For 14 crystals of four elements I calculated minimum direct gaps with HSE06. The runs were done in the unnamed plane-wave code, and the results are in the table. Geometries come from an earlier relaxation with r2SCAN. The average atomic mass column is taken from the chemical formula, not computed. Not all of these crystals are necessarily makeable. The calculations don't address that, and some exist only on paper.

```
crystal,structure,mean atomic mass (u),minimum direct gap (eV)
CdPb2Te2Se,I4/mmm,143,1.4
Sb4PIO4,C2/m,71,0.6
GaCuHg2Te4,I-4,131,0.5
SrCaHf2O6,P4/mmm,58,5.7
ZnAu2SiS4,I-42m,77,1.4
CdAg2GeSe4,I-42m,90,0.8
Hf2InPt2Sb,I-42d,164,1.2
Al3GaInP5,R3m,42,2.2
Mg2TiGeO6,C2/m,27,4.0
GaCuHg2S4,I-4,83,1.0
Sr2MgTeO6,Fm-3m,42,4.5
GaCuHg2Se4,I-4,106,0.4
B5SbAs3P,R3m,43,2.3
Ba2CaHf3O9,P-3m1,66,5.4
```

The largest minimum direct gap in the table belongs to SrCaHf2O6 (5.7 eV), the smallest to GaCuHg2Se4 (0.4 eV). In most cases, the crystal with the larger minimum direct gap has the lower mean atomic mass. CdPb2Te2Se and Sb4PIO4 do not fit the tendency. The minimum direct gap of CdPb2Te2Se is larger (1.4 eV against 0.6 eV), while its mean atomic mass is higher (143 u against 71 u). For GaCuHg2S4 1.0 eV, GaCuHg2Se4 0.4 eV, GaCuHg2Te4 0.5 eV, where one element moves down its group, minimum direct gap changes direction along the way.